This step of the workflow collects the maximum atomic spin moment and gap between filled and empty levels of 10 point defects in crystals that contain indium, each calculated with PBE using Quantum ESPRESSO.

| crystal | crystal structure | defect | max. spin moment of an atom (μB) | gap between filled and empty levels (eV) |
|---|---|---|---|---|
| GaIn3Se2S2 | Pm | Cd-doped, cell of 32 atoms | 0.07 | 0.065 |
| ScGaIn2O6 | R3 | Sr-doped, cell of 40 atoms | 0.08 | 0.000 |
| YSc2InN4 | C2/m | In vacancy, cell of 31 atoms | 0.13 | 0.000 |
| InPS4 | I-4 | In vacancy, cell of 29 atoms | 0.17 | 0.246 |
| Al2GaIn3N6 | P3m1 | Si-doped, cell of 36 atoms | 0.22 | 0.000 |
| AlInO3 | R32 | Al vacancy, cell of 39 atoms | 0.27 | 0.000 |
| Al2InN3 | Cmc2_1 | 5.56% C | 0.33 | 0.046 |
| GaInN2 | P3m1 | In vacancy, −1% biaxial strain in the (0001) plane, cell of 35 atoms | 0.54 | 0.097 |
| In4AsP2N | R3m | In vacancy (next to 1 N), cell of 31 atoms | 0.75 | 0.000 |
| TaInO4 | P2/c | Ta vacancy, cell of 23 atoms | 0.80 | 0.022 |

The values in the table do not show any clear tendency linking the gap between filled and empty levels with the maximum atomic spin moment.